# On the minimum direct gap and electron affinity of films with (110) faces that contain carbon

In the table that follows, 7 films with (110) faces that contain carbon are listed together with their minimum direct gap and electron affinity. These values were not measured but calculated, with PBE in GPAW. The crystal structures had been relaxed beforehand with PBEsol.

```
crystal	crystal structure	film	minimum direct gap (eV)	electron affinity (eV)
C(110)	diamond	6.3 Å, H-capped	2.26	1.05
NaC(110)	I4_1/acd	7.1 Å	3.39	1.56
Li4PC2N3(110)	Amm2	6.0 Å	2.97	1.75
SnC(110)	zinc blende	7.1 Å, H-capped	2.30	2.26
SiC(110)	zinc blende	9.2 Å, H-capped	2.01	3.10
TiC(110)	zinc blende	10.0 Å	0.48	3.33
BC2N(110)	P222_1	7.7 Å	0.67	4.59
```

The electron affinity ranged from 1.05 eV for C(110) to 4.59 eV for BC2N(110). Crystals with a larger electron affinity tended to have a smaller minimum direct gap. This did not hold for Li4PC2N3(110) and C(110). The electron affinity of Li4PC2N3(110) was larger (1.75 eV against 1.05 eV), while its minimum direct gap was larger (2.97 eV against 2.26 eV).